The density of states near the Fermi level and mean nearest-neighbour distance of crystals that contain platinum as calculated

The table below lists the density of states near the Fermi level and mean nearest-neighbour distance of 13 crystals that contain platinum, as I calculated them with PBE in VASP.

| crystal | structure | DOS within 0.2 eV of the Fermi level (states/eV per atom) | mean nearest-neighbour distance (Å) |
|---|---|---|---|
| PtRh | P4/mmm | 1.8 | 2.756 |
| KInPt | half-Heusler | 0.5 | 3.025 |
| Co2PtSi6 | I4/mmm | 0.3 | 2.337 |
| Zn5Pt3 | Pmm2 | 0.3 | 2.642 |
| GaIn3Pt2 | P-4m2 | 0.4 | 2.746 |
| PtIr3 | P2/m | 1.3 | 2.662 |
| NiPt2Rh | P3m1 | 1.7 | 2.625 |
| MnFe4Ni3Pt2 | P4mm | 0.8 | 2.564 |
| Ti2Pt3Ir3B2 | P4mm | 0.5 | 2.198 |
| Ni2PtSn | Heusler | 0.6 | 2.648 |
| MnNi2Pt | Pmmm | 1.2 | 2.590 |
| MnCoPdPt | Pmm2 | 0.8 | 2.670 |
| NiPtRu2 | P2/m | 1.6 | 2.666 |

In this table the largest mean nearest-neighbour distance belongs to KInPt, with 3.025 Å, and the smallest mean nearest-neighbour distance to Ti2Pt3Ir3B2, with 2.198 Å. Sorting the crystals by density of states near the Fermi level does not bring their mean nearest-neighbour distance into any recognisable order. Whether all of these crystals can actually be made is not settled by calculations like these, and some exist only on paper.